### Calculated basal-plane product of resistivity and mean free path and Drude plasma energy for crystals that contain germanium

For 12 crystals that contain germanium we calculated the basal-plane product of resistivity and mean free path and Drude plasma energy with PBE in GPAW 26.7.0, and the table collects the results.

```
crystal   structure  basal-plane product of resistivity and mean free path (×10⁻¹⁶ Ω m²)  Drude plasma energy (eV)
TiTaGe2        R-3m                                                                 12.9                      4.12
SrAl2Ge2      P-3m1                                                                 74.1                      1.57
ZrWGe2        P-6m2                                                                 10.2                      4.42
HfNbGe2        R-3m                                                                 14.3                      3.84
LaFe2Ge2     I4/mmm                                                                 25.6                      3.13
Sc2Ge2B      I4/mmm                                                                 21.2                      3.82
TaWGe          P3m1                                                                 14.2                      4.39
TiMoGe          R3m                                                                 10.2                      4.49
ZrWGe          P3m1                                                                 15.3                      3.63
TiTaGe2      P4/mmm                                                                  7.2                      6.03
ZrTaGe2        R-3m                                                                 15.2                      4.11
TaNbGe2        R-3m                                                                 10.5                      4.79
```

- If you sort by basal-plane product of resistivity and mean free path, the Drude plasma energy tends to drop as you go along. It is a tendency, not a strict rule.
- Not every pair fits. For TaNbGe2 the basal-plane product of resistivity and mean free path is 10.5 ×10⁻¹⁶ Ω m² and for ZrWGe2 it is 10.2 ×10⁻¹⁶ Ω m², so TaNbGe2 is ahead there. Its Drude plasma energy, however, is higher: 4.79 eV for TaNbGe2, 4.42 eV for ZrWGe2.
- Of all the crystals here, SrAl2Ge2 has the largest basal-plane product of resistivity and mean free path, at 74.1 ×10⁻¹⁶ Ω m², and TiTaGe2 (P4/mmm) has the smallest, at 7.2 ×10⁻¹⁶ Ω m².